Crystals that contain oxygen, formation energy, maximum atomic spin moment, band gap on the k-point mesh and volume per atom from calculation

The table lists the formation energy, maximum atomic spin moment, band gap on the k-point mesh and volume per atom of 11 crystals that contain oxygen, calculated with PBE+U in VASP. Zero stands for any gap under 0.1 eV.

```
crystal      structure  formation energy (eV/atom)  max. spin moment of an atom (μB)  gap on the k-point mesh (eV)  volume per atom (Å³)
MnAl4FeO8        I-4m2                      -2.977                               4.6                           2.9                 10.11
Mn5CrO8             P1                      -2.113                               4.6                           1.0                 11.61
SrCrFeO4        Cmc2_1                      -2.232                               4.1                           1.6                 14.82
KCr7O12            R-3                      -2.105                               3.0                           0.0                 10.32
LiNiGe3O8           Pc                      -1.861                               2.1                           2.1                 13.86
Ni3P2O8         P2_1/c                      -2.131                               1.8                           4.2                 11.01
Ta2Zn2NiO8        C2/c                      -2.542                               1.8                           3.6                 11.53
Na13Ni2AgO9         P3                      -1.335                               1.8                           1.0                 14.50
KYV2O7          P4/mmm                      -2.704                               0.0                           0.5                 13.15
RbLi6VO6          R-3m                      -2.192                               0.0                           2.1                  9.91
Ba2VAuO6        I4/mmm                      -2.214                               0.0                           0.0                 13.90
```

The data give no consistent trend linking formation energy to band gap on the k-point mesh. Na13Ni2AgO9 has the highest formation energy in the table (-1.335 eV/atom), and MnAl4FeO8 has the lowest formation energy (-2.977 eV/atom).